A table of maximum atomic spin moment and work function for films that contain tin

For 12 films that contain tin, we calculated the maximum atomic spin moment and work function using PBEsol as implemented in GPAW, and the results are collected here.

```
crystal          crystal structure                     film  max. spin moment of an atom (μB)  work function (eV)
ZrCo2Sn(110)               Heusler                    4.4 Å                              0.00               3.764
VRh2Sn(100)                 I4/mmm                    4.0 Å                              0.00               4.654
Pt3Ru2Sn4(111)                   –  11 Å, Ru at the surface                              0.73               5.115
VSnO4(100)                    Cmmm                    9.7 Å                              1.07               6.729
FeSn2(101)                  I4/mcm                    8.1 Å                              2.04               4.231
ScVSn2(100)                 Pmn2_1                    4.2 Å                              2.13               4.330
CrSnO4(100)                   Cmmm                    9.8 Å                              2.15               7.066
FeSn(10-11)                      –   8 Å, Sn at the surface                              2.26               4.530
TiMn2Sn(100)                  Ama2                    6.6 Å                              2.48               4.296
MnAl2ReSn2(001)              P-4m2                   12.2 Å                              2.65               4.606
CaMnSn(100)                 P4/nmm                    4.4 Å                              3.41               3.190
MnCu2Sn(100)                  Ama2                    8.5 Å                              3.46               4.498
```

For ScVSn2(100) and CrSnO4(100), the maximum atomic spin moment is almost the same (2.13 μB and 2.15 μB), while the work function differs markedly (4.330 eV and 7.066 eV). Here the maximum atomic spin moment and the work function appear largely unrelated. The mean maximum atomic spin moment comes to 3.00 μB across the 4 crystals that contain manganese, and to 1.30 μB across the others.